This page collects the shear modulus and mean nearest-neighbour distance of 8 crystals that contain nickel, as calculated with SevenNet-0 in SevenNet.

```
crystal	structure	shear modulus (GPa)	mean nearest-neighbour distance (Å)
BeFeNiSi	F-43m	43.42	2.328
Ti3Co2NiSi2Ge	Pm	55.01	2.424
MnCoNiPd	Pmm2	42.35	2.482
Fe2NiPt	Pmmm	61.36	2.501
V2MnGa2Ni3	Pn-3m	8.40	2.503
CoNiSn2	Pmma	32.46	2.586
Mn2NiCuBiSb	P-4m2	21.55	2.621
InNiCuPd	Pmmm	31.44	2.663
```

In this set, V2MnGa2Ni3 has the lowest shear modulus, at 8.40 GPa, and Fe2NiPt the highest shear modulus, at 61.36 GPa. Crystals with a higher shear modulus mostly show a smaller mean nearest-neighbour distance, with some exceptions. This does not hold for Fe2NiPt and BeFeNiSi. The shear modulus of Fe2NiPt is higher (61.36 GPa against 43.42 GPa), but its mean nearest-neighbour distance of 2.501 Å is larger than the 2.328 Å of BeFeNiSi. Of the crystals in the table, 3 contain manganese. Their mean shear modulus is 24.10 GPa, while that of the others is 44.74 GPa.